## Calculated band gaps of crystals that contain cadmium

For 10 crystals that contain cadmium, the table gives band gaps. The values come from optB88-vdW calculations that I run in VASP. The structures come from an earlier relaxation with PBE, not with the method used here. Unlike the other columns, the mean atomic mass follows directly from the formula.

| crystal | structure | band gap (eV) | mean atomic mass (u) |
|---|---|---|---|
| VCrCd2Pt2 | Cm | 0.0 | 119.7 |
| MnCrCd2Pt2 | Cm | 0.0 | 120.3 |
| CdAg2 | Immm | 0.0 | 109.4 |
| Rb2HfCdSe4 | P-6m2 | 0.0 | 97.2 |
| CdSe | zinc blende | 0.4 | 95.7 |
| ZnCdTe2 | P3m1 | 0.5 | 108.2 |
| Be2CdHgSe4 | P3m1 | 0.5 | 80.9 |
| Zn2CdSe2S | Cm | 0.9 | 72.2 |
| ZnCd2S3 | I-4m2 | 1.1 | 64.4 |
| CdSiO3 | Pmn2_1 | 1.7 | 37.7 |

The band gap and the mean atomic mass mostly run against each other. A larger band gap usually comes with a lower mean atomic mass. Compare ZnCdTe2 with CdSe. The band gap is 0.5 eV for ZnCdTe2 and 0.4 eV for CdSe. The mean atomic mass is 108.2 u and 95.7 u. So ZnCdTe2 has the larger band gap and yet the higher mean atomic mass.